### Energy above the bulk, minimum direct gap, electron affinity and layer spacing for a set of sheets that contain fluorine

Below are 6 sheets that contain fluorine. Their energy above the bulk, minimum direct gap, electron affinity and layer spacing were calculated using rev-vdW-DF2 as implemented in VASP.

| crystal | form | energy above the bulk (J/m²) | minimum direct gap (eV) | electron affinity (eV) | layer spacing (Å) |
|---|---|---|---|---|---|
| BaSnF4 | 2 layers | 0.2 | 3.507 | 2.264 | 11.014 |
| WO2F2 | 3 layers | 0.3 | 3.651 | 6.561 | 4.384 |
| TlF | 2 layers | 0.2 | 3.275 | 2.591 | 6.216 |
| SnF4 | 3 layers | 0.4 | 3.429 | 7.582 | 3.982 |
| SrBiS2F | 2 layers | 0.6 | 0.699 | 4.724 | 13.982 |
| PbIF | 2 layers | 0.3 | 2.025 | 4.527 | 9.126 |

On the whole, the energy above the bulk is higher where the electron affinity is larger. Compare WO2F2 and SrBiS2F: 6.561 eV against 4.724 eV for the electron affinity, but 0.3 J/m² against 0.6 J/m² for the energy above the bulk, so the energy above the bulk of WO2F2 is lower despite its larger electron affinity.